# Crystals that contain germanium compared by formation energy and volume per atom

MACE 0.3.16 calculations with MACE-MPA-0 gave the formation energy and volume per atom of the 14 crystals that contain germanium in the table. The mean atomic mass follows directly from each formula and is not an output of the calculations.

```
crystal     structure  mean atomic mass (u)  formation energy (eV/atom)  volume per atom (Å³)
Si5GeSn2           Cm                  56.3                      0.1161                24.107
Ta4GeC3         P-43m                 104.1                      0.2259                16.329
Zr2HfGeO8        Pmmm                  46.8                     -3.0500                12.341
Ta3Ge           Pm-3n                 153.9                     -0.2041                16.658
LaTiGe         P4/nmm                  86.5                     -0.6369                22.972
GeC7            P-43m                  19.6                      0.7422                 7.090
CoNiGe2        Pmn2_1                  65.7                     -0.2821                13.377
NiGe2            Cmce                  68.0                     -0.1668                15.391
TiNiSiGe       Pmn2_1                  51.8                     -0.4342                13.701
Zr2HfGe3O9      P-3m1                  48.2                     -2.3220                14.794
Si4GeSnC2         I-4                  41.0                      0.2776                16.102
Co2SiGe        Pmn2_1                  54.6                     -0.3674                12.408
TiV2WGe8         C222                  76.2                     -0.1862                15.160
Ge6Te3Se2S         C2                  84.0                     -0.1473                25.520
```

The volume per atom is largest for Ge6Te3Se2S (25.520 Å³) and smallest for GeC7 (7.090 Å³). A higher mean atomic mass generally goes with a larger volume per atom here, though not in every case. Not every pair fits. Although the mean atomic mass of CoNiGe2 is higher than that of Si4GeSnC2 (65.7 u, 41.0 u), its volume per atom, 13.377 Å³, is smaller than the 16.102 Å³ of Si4GeSnC2.

Some of these crystals exist only on paper, and calculations of this kind do not show which of them can be made.